## Crystals of space group P6_322 that contain oxygen: lattice parameter a, density and band gap

This table contains 6 crystals of space group P6_322 that contain oxygen with their lattice parameter a, density and band gap, calculated with PBE in VASP 6.6.1. Mean atomic mass is derived from the formula, not from the calculations.

```
crystal,a (Å),density (g/cm³),band gap (eV),mean atomic mass (u)
SiO2,5.1138,2.0,5.44,20
CO2,4.1175,2.7,5.46,15
GeO2,5.2074,3.2,3.10,35
SnO2,5.7649,3.4,1.91,50
Zr3O,5.6528,6.7,0.00,72
LiTaO3,5.0222,7.8,3.17,47
```

Of all entries, LiTaO3 has the highest density, at 7.8 g/cm³, and SiO2 the lowest, at 2.0 g/cm³. Density and mean atomic mass tend to rise together across the table.

One exception: density is 2.7 g/cm³ for CO2 and 2.0 g/cm³ for SiO2, while mean atomic mass is 15 u for CO2 and 20 u for SiO2, so the mean atomic mass of CO2 is lower despite its higher density. Volume per atom: 16.3 Å³ for SiO2, 9.0 Å³ for CO2. This difference outweighs the heavier atoms of SiO2, which is therefore the less dense crystal.